Table of ionisation energy and minimum direct gap for films that contain sodium

Here are ionisation energy and minimum direct gap for 10 films that contain sodium. The calculations used PBE and were carried out in CP2K 2026.2. The crystal structures were relaxed with PBEsol before these calculations.

| crystal | crystal structure | film | ionisation energy (eV) | minimum direct gap (eV) |
|---|---|---|---|---|
| RbNaLi2O2(100) | Pmn2_1 | 5.2 Å | 2.68 | 1.414 |
| NaLiH4N2(010) | Fdd2 | 8.4 Å | 3.90 | 2.356 |
| Na4H3F(110) | P4/mmm | 9.5 Å | 4.34 | 3.810 |
| Na3VO4(100) | I-42m | 5.0 Å | 4.51 | 2.612 |
| Na3PTeS3(001) | – | 14 Å, Te at the surface | 5.53 | 1.673 |
| NaI(110) | rock salt | 9.0 Å | 5.68 | 3.300 |
| Na3PS4(001) | – | 14 Å, S at the surface | 5.81 | 2.441 |
| NaCl(110) | rock salt | 15.8 Å | 6.28 | 4.348 |
| Na2TaNbO6(11-20) | R-3 | 11.0 Å | 6.56 | 2.869 |
| NaLiCl2(110) | P4/mmm | 13.4 Å | 6.76 | 5.441 |

The minimum direct gaps mostly follow the ionisation energies. A crystal with a higher ionisation energy usually has a larger minimum direct gap. Na3PS4(001) and Na4H3F(110) are one exception to this. The ionisation energy of Na3PS4(001) is higher (5.81 eV against 4.34 eV). Its minimum direct gap is smaller (2.441 eV against 3.810 eV). The minimum direct gap ranges from 1.414 eV for RbNaLi2O2(100) to 5.441 eV for NaLiCl2(110).